**Mean nearest-neighbour distance and band gap of films that contain oxygen**

Calculated values of the mean nearest-neighbour distance and band gap for 11 films that contain oxygen are summarized below. The calculations used PBE as implemented in GPAW 26.7.0.

<table>
<tr><th>crystal</th><th>crystal structure</th><th>film</th><th>mean nearest-neighbour distance (Å)</th><th>band gap (eV)</th></tr>
<tr><td>Y2O3(0001)</td><td>P-3m1</td><td>5.9 Å</td><td>2.284</td><td>3.87</td></tr>
<tr><td>Mg2As2O7(110)</td><td>C2/m</td><td>10.3 Å</td><td>1.776</td><td>3.20</td></tr>
<tr><td>SrTiO3(100)</td><td>I4/mcm</td><td>5.6 Å</td><td>1.978</td><td>3.08</td></tr>
<tr><td>ZrTiO4(100)</td><td>–</td><td>8 Å, O at the surface</td><td>1.917</td><td>2.95</td></tr>
<tr><td>Si2N2O(010)</td><td>Cmc2_1</td><td>8.3 Å</td><td>1.663</td><td>2.93</td></tr>
<tr><td>SrO(001)</td><td>–</td><td>13 Å, Sr at the surface</td><td>2.541</td><td>2.44</td></tr>
<tr><td>KAlMo2O8(10-10)</td><td>P-3m1</td><td>9.7 Å</td><td>1.817</td><td>0.59</td></tr>
<tr><td>Cu2O(111)</td><td>Pn-3m</td><td>7.5 Å</td><td>1.869</td><td>0.54</td></tr>
<tr><td>TiWO4(010)</td><td>Cmmm</td><td>6.9 Å</td><td>1.938</td><td>0.00</td></tr>
<tr><td>MgZnCuO3(001)</td><td>–</td><td>9 Å, Cu at the surface</td><td>2.071</td><td>0.00</td></tr>
<tr><td>WO2(100)</td><td>rutile</td><td>12.5 Å</td><td>1.946</td><td>0.00</td></tr>
</table>

For these crystals, knowing the mean nearest-neighbour distance says little about the band gap. With almost equal mean nearest-neighbour distances (1.978 Å for SrTiO3(100), 1.946 Å for WO2(100)), the two crystals still differ distinctly in band gap: 3.08 eV against 0.00 eV.